## Table of minimum direct gaps for crystals that contain arsenic

I calculated the minimum direct gaps of 21 crystals that contain arsenic with WC, using GPAW, and put the results in the table below. I took the crystal structures from an earlier relaxation with r2SCAN and did not relax them again. The mean atomic mass isn't a calculated result. It follows directly from the formula.

```
crystal,minimum direct gap (eV),mean atomic mass (u)
AlIn2As3 (Pm),0.17,80
Al3GaSb2As2 (Pm),0.30,68
AlGaSbAs (R3m),0.35,73
GaAs (zinc blende),0.42,72
GaAs (wurtzite),0.42,72
Na3Ag3As2 (R-3m),0.44,68
AlGaInAs3 (Cm),0.47,73
FeAsSe (P2_1/c),0.62,70
Tl3AsSe2S (Cm),0.62,125
Ga2InAsP2 (I-4m2),0.66,65
MgSnAsP (I2_12_12_1),0.82,62
Al2SbAs (Pmn2_1),0.84,63
AlInAsP (Pmn2_1),1.13,62
MgSiAsP (I2_12_12_1),1.15,40
CoAsS (Pca2_1),1.15,55
Ga5As2P3 (C2),1.22,59
GaB2Sb2As (Imm2),1.23,68
Al4As3P (Pmm2),1.30,45
Ga3AsN2 (Cmc2_1),1.33,52
SrMg2As2 (P-3m1),1.47,57
ScAsO4 (I4_1/amd),3.86,31
```

Of all the entries, ScAsO4 comes out with the largest minimum direct gap (3.86 eV), while the smallest minimum direct gap belongs to AlIn2As3 (0.17 eV). Crystals with a higher mean atomic mass mostly have a smaller minimum direct gap, though not in every case.

One case that doesn't fit is Tl3AsSe2S compared with Al3GaSb2As2. The mean atomic mass of Tl3AsSe2S is 125 u and that of Al3GaSb2As2 is 68 u, but the minimum direct gap of Tl3AsSe2S (0.62 eV) is larger than the 0.30 eV of Al3GaSb2As2. I also see this with GaB2Sb2As compared to MgSnAsP. The mean atomic mass of GaB2Sb2As is higher, 68 u against 62 u, while its minimum direct gap is larger, 1.23 eV against 0.82 eV.